### Calculated transverse speed of sound and bulk modulus: crystals that contain sulfur

9 crystals that contain sulfur, transverse speed of sound and bulk modulus. All values calculated with PET-MAD-S 1.6 in UPET.

| crystal | structure | transverse speed of sound (km/s) | bulk modulus (GPa) |
|---|---|---|---|
| BeCdSeS | Pmm2 | 2.6 | 68.0 |
| PtMoS4 | Imma | 2.1 | 56.2 |
| Sn2Pb2SeS3 | P4/mmm | 2.0 | 53.9 |
| Hg4Se3S | Cm | 1.3 | 47.9 |
| Hg6Se5S | P3m1 | 1.4 | 47.7 |
| Na3LiGa4S8 | P-4 | 2.1 | 38.3 |
| Tl2SnAs2S6 | P-3 | 1.7 | 30.0 |
| Tl3S3N | R3m | 1.0 | 20.8 |
| Cs4Hg2Te3S | Pm | 0.9 | 11.6 |

- In most cases, the higher the transverse speed of sound, the higher the bulk modulus.
- Against the tendency: transverse speed of sound 2.1 km/s for Na3LiGa4S8 and 1.3 km/s for Hg4Se3S, bulk modulus 38.3 GPa and 47.9 GPa. The bulk modulus of Na3LiGa4S8 is thus lower despite its higher transverse speed of sound.
- The bulk modulus of BeCdSeS, 68.0 GPa, is the highest in the table. That of Cs4Hg2Te3S, 11.6 GPa, is the lowest.

Not all of these crystals are known to be makeable. Calculations of this kind cannot show this, and some exist only on paper.